Elastic constant C12, elastic constant C44 and shear modulus of crystals that contain nitrogen: calculated values

The table lists the elastic constant C12, elastic constant C44 and shear modulus of 7 crystals that contain nitrogen, which I calculated with r2SCAN+SOC in the unnamed code.

```
crystal,C12 (GPa),C44 (GPa),shear modulus (GPa)
Sr3BiN (Pm-3m),20,39.2,39.73
In4PN3 (P-43m),95,62.3,44.93
NbN (rock salt),148,74.3,127.48
Ga4PN3 (P-43m),115,119.3,89.04
HfN (rock salt),119,125.4,165.21
Al4PN3 (P-43m),122,131.2,96.35
InN (rock salt),132,135.0,109.56
```

At the top of the range in shear modulus is HfN with 165.21 GPa, at the bottom Sr3BiN with 39.73 GPa. Crystals with a higher shear modulus mostly have a higher elastic constant C12 as well.

Compared with InN, HfN has a higher shear modulus (165.21 GPa against 109.56 GPa) and still an elastic constant C12 that is lower (119 GPa against 132 GPa). In the series Al4PN3 96.35 GPa, Ga4PN3 89.04 GPa, In4PN3 44.93 GPa, where one element moves down a group, the shear modulus falls at each step.